**Maximum gap near the Fermi level and defect formation energy for a set of point defects in crystals that contain scandium**

Here we present maximum gap near the Fermi level and defect formation energy for 18 point defects in crystals that contain scandium, all calculated with PBE in VASP.

\begin{tabular}{lrrrr}
\hline
crystal & crystal structure & defect & max. gap near the Fermi level (eV) & defect formation energy (eV) \\
\hline
ScInO3 & P6\_3/mmc & In-on-Sc antisite, cell of 30 atoms & 2.107 & 5.0 \\
Sc3In2N5 & C2/m & N vacancy (next to 1 In and 5 Sc), cell of 29 atoms & 0.779 & 2.9 \\
ScAlCu2O4 & P-3m1 & Sc vacancy, cell of 31 atoms & 1.535 & 10.2 \\
Y2ScAlN4 & P2/m & Al-on-Y antisite (site 1 of 2), cell of 32 atoms & 0.575 & 1.6 \\
YSc2InN4 & R3m & Sc-on-Y antisite, cell of 32 atoms & 0.762 & -0.4 \\
ScAlSb2 & R3m & Al vacancy, cell of 27 atoms & 0.479 & 2.7 \\
YSc2Al2InN6 & P1 & Y-on-Sc antisite (site 2 of 2), cell of 36 atoms & 2.462 & 0.4 \\
Sc3AlN4 & C2/m & N vacancy (next to 2 Al and 4 Sc), cell of 31 atoms & 0.423 & 3.1 \\
ScInSiGeO7 & P1 & Li interstitial, cell of 34 atoms & 2.886 & -0.2 \\
ScGaN2 & R-3m & Ga vacancy, +1\% biaxial strain in the (0001) plane, cell of 27 atoms & 1.712 & 5.0 \\
ScInSi2O7 & C2 & Si vacancy, cell of 32 atoms & 2.739 & 14.7 \\
LuScTa2O8 & C2 & Ta vacancy (site 1 of 2), cell of 23 atoms & 3.125 & 16.3 \\
ScAlGa6O12 & P1 & Sc-on-Ga antisite (site 1 of 6), cell of 40 atoms & 2.745 & -4.2 \\
ScInN2 & P3m1 & N vacancy (site 4 of 6), cell of 35 atoms & 0.506 & 3.8 \\
ScAlN2 & R3m & Sc vacancy, cell of 27 atoms & 1.987 & 9.0 \\
ScAl2InN4 & Pm & Sc interstitial, cell of 33 atoms & 1.057 & 3.1 \\
ScGaCu2O4 & P-3m1 & Ga vacancy, cell of 31 atoms & 1.558 & 6.2 \\
YSc2N3 & C2/m & Li interstitial, cell of 25 atoms & 0.233 & 2.4 \\
\hline
\end{tabular}

Among these crystals, the Ta vacancy in LuScTa2O8 has the highest defect formation energy (16.3 eV) and the Sc-on-Ga antisite in ScAlGa6O12 the lowest (-4.2 eV). No clear trend links the maximum gap near the Fermi level to the defect formation energy within this table. A similar maximum gap near the Fermi level does not mean a similar defect formation energy: the Si vacancy in ScInSi2O7 and the Sc-on-Ga antisite in ScAlGa6O12 have 2.739 eV and 2.745 eV, but 14.7 eV and -4.2 eV. Defect energies are for neutral defects, with atoms exchanged with the pure elements.